Below are 9 crystals of three elements. Their minimum direct gaps come from calculations with HSE06@PBE, run in GPAW. Before these calculations, each structure had been relaxed with PBEsol. Unlike the other columns, the mean atomic mass was not computed. It is simply read off from the formula.

| crystal | structure | minimum direct gap (eV) | mean atomic mass (u) |
|---|---|---|---|
| ZrHfSe4 | I4_1/a | 1.69 | 97.6 |
| Ga2InAs3 | C222_1 | 0.80 | 79.8 |
| Ga4As3P | Cm | 1.50 | 66.8 |
| ZrSO | P2_13 | 4.48 | 46.4 |
| Al3SbP2 | I-4m2 | 1.86 | 44.1 |
| NaSbO3 | R-3 | 4.70 | 38.5 |
| YAlO3 | Imma | 6.30 | 32.8 |
| MgZnO2 | Fmm2 | 3.61 | 30.4 |
| KHF2 | R-3m | 8.84 | 19.5 |

The largest minimum direct gap in this set belongs to KHF2, and the smallest minimum direct gap belongs to Ga2InAs3. Their values are 8.84 eV and 0.80 eV. For most crystals here, the mean atomic mass and the minimum direct gap change in opposite directions. A higher mean atomic mass usually comes with a smaller minimum direct gap. Not every pair fits. Compare NaSbO3 (mean atomic mass 38.5 u, minimum direct gap 4.70 eV) with MgZnO2 (mean atomic mass 30.4 u, minimum direct gap 3.61 eV). The mean atomic mass is higher for NaSbO3, and yet the minimum direct gap is larger.